Computed maximum atomic spin moments for a set of crystals that contain phosphorus

For 8 crystals that contain phosphorus, the maximum atomic spin moments listed here were calculated with PBE, using CP2K. Structural relaxation preceded these calculations and was done with PBEsol. As for the mean atomic mass, it follows from the formula and involves no calculation.

| crystal | structure | mean atomic mass (u) | max. spin moment of an atom (μB) |
|---|---|---|---|
| Mn2P | P-62m | 46.95 | 2.9 |
| Li4Mn4As3P | Amm2 | 41.94 | 2.0 |
| Li2Fe2SbP | P4mm | 46.38 | 0.4 |
| CrNiP | P-62m | 47.22 | 1.1 |
| Co2PCl | P3m1 | 46.07 | 1.8 |
| MnP2O6 | P-31m | 23.65 | 4.9 |
| MnNiP | P-62m | 48.20 | 2.6 |
| TiP | P6_3/mmc | 39.42 | 0.3 |

Here the maximum atomic spin moment and the mean atomic mass appear to vary independently of each other. The maximum atomic spin moment ranges from 0.3 μB for TiP to 4.9 μB for MnP2O6. Among the 4 crystals that contain manganese, the mean maximum atomic spin moment is 3.1 μB, compared with 0.9 μB for the remaining ones.